## Films with (010) faces that contain oxygen and their minimum direct gap and electron affinity

This table lists minimum direct gap and electron affinity for 15 films with (010) faces that contain oxygen, all calculated with PBEsol in VASP. Before any of this, the crystal structures were relaxed using PBE.

<table>
<tr><th>crystal</th><th>crystal structure</th><th>film</th><th>minimum direct gap (eV)</th><th>electron affinity (eV)</th></tr>
<tr><td>GeSnO4(010)</td><td>Cmmm</td><td>10.0 Å</td><td>0.848</td><td>6.417</td></tr>
<tr><td>Ta2O5(010)</td><td>Pmmn</td><td>19.7 Å</td><td>1.896</td><td>4.698</td></tr>
<tr><td>HfSnO4(010)</td><td>Cmmm</td><td>13.8 Å</td><td>1.714</td><td>5.719</td></tr>
<tr><td>HfO2(010)</td><td>Pca2_1</td><td>10.1 Å</td><td>3.558</td><td>3.617</td></tr>
<tr><td>MgZn2O3(010)</td><td>–</td><td>15 Å, Zn at the surface</td><td>1.530</td><td>4.657</td></tr>
<tr><td>Mg3Zn4Cd2O9(010)</td><td>–</td><td>15 Å, Cd at the surface</td><td>0.869</td><td>4.551</td></tr>
<tr><td>TaAlO4(010)</td><td>Pbcn</td><td>17.1 Å</td><td>3.223</td><td>3.834</td></tr>
<tr><td>TiO2(010)</td><td>Pbca</td><td>13.9 Å</td><td>2.187</td><td>5.576</td></tr>
<tr><td>HfSiO4(010)</td><td>Cmmm</td><td>13.1 Å</td><td>1.522</td><td>5.705</td></tr>
<tr><td>MgV2O6(010)</td><td>C2/m</td><td>3.5 Å</td><td>2.407</td><td>5.006</td></tr>
<tr><td>SiO2(010)</td><td>Pna2_1</td><td>7.1 Å</td><td>3.492</td><td>4.622</td></tr>
<tr><td>SnO2(010)</td><td>–</td><td>12 Å, O at the surface</td><td>0.982</td><td>6.429</td></tr>
<tr><td>ZrHfO4(010)</td><td>Pmmn</td><td>5.4 Å</td><td>2.596</td><td>2.331</td></tr>
<tr><td>SiGeO4(010)</td><td>P2_12_12</td><td>7.0 Å</td><td>2.598</td><td>4.665</td></tr>
<tr><td>SnSiO4(010)</td><td>Cmmm</td><td>13.0 Å</td><td>1.429</td><td>5.981</td></tr>
</table>

Of all the crystals listed, HfO2(010) comes out with the largest minimum direct gap, 3.558 eV, while GeSnO4(010) has the smallest, 0.848 eV. Electron affinity and minimum direct gap mostly pull in opposite directions in this table. TiO2(010) and Mg3Zn4Cd2O9(010) don't follow the trend. The electron affinity of TiO2(010) is 5.576 eV, that of Mg3Zn4Cd2O9(010) 4.551 eV, yet TiO2(010) has the larger minimum direct gap: 2.187 eV against 0.869 eV. Take the 4 crystals that contain tin: mean minimum direct gap 1.243 eV. The others: mean minimum direct gap 2.353 eV.